We calculated electron affinity and ionisation energy for 12 films that contain carbon. The method was PBEsol. The program was the unnamed code. The results are listed below.

| crystal | crystal structure | film | electron affinity (eV) | ionisation energy (eV) |
|---|---|---|---|---|
| Na5LiC6(010) | Imm2 | 12.1 Å | 1.38 | 4.687 |
| SiC(10-10) | P6_3mc | 5.3 Å, H-capped | 2.05 | 5.090 |
| SnC(11-20) | wurtzite | 5.3 Å, H-capped | 2.08 | 5.005 |
| MgCN2(11-20) | P6_3/mmc | 4.9 Å | 2.17 | 4.941 |
| ZrHfC2(10-10) | R-3m | 3.8 Å | 3.25 | 3.632 |
| Si2CN4(010) | P2_1/m | 5.5 Å | 3.69 | 6.045 |
| Si5C(100) | I-4m2 | 7.1 Å, H-capped | 3.99 | 4.032 |
| Si3GeSnC3(11-20) | R3m | 6.7 Å | 4.35 | 4.601 |
| Hf2VSi3C6(11-20) | – | 10 Å, V at the surface | 4.37 | 4.457 |
| SiGe2C(11-20) | P3m1 | 8.7 Å | 4.47 | 4.518 |
| Si5Ge4C(11-20) | R3m | 3.8 Å | 4.50 | 5.072 |
| Ga2CO(11-20) | R3m | 8.2 Å | 4.94 | 5.037 |

The ionisation energy ranges from 3.632 eV for ZrHfC2(10-10) to 6.045 eV for Si2CN4(010). No clear trend links ionisation energy and electron affinity in these data. SnC(11-20) and Ga2CO(11-20) share almost the same ionisation energy: 5.005 eV against 5.037 eV. Their electron affinity differs clearly: 2.08 eV against 4.94 eV.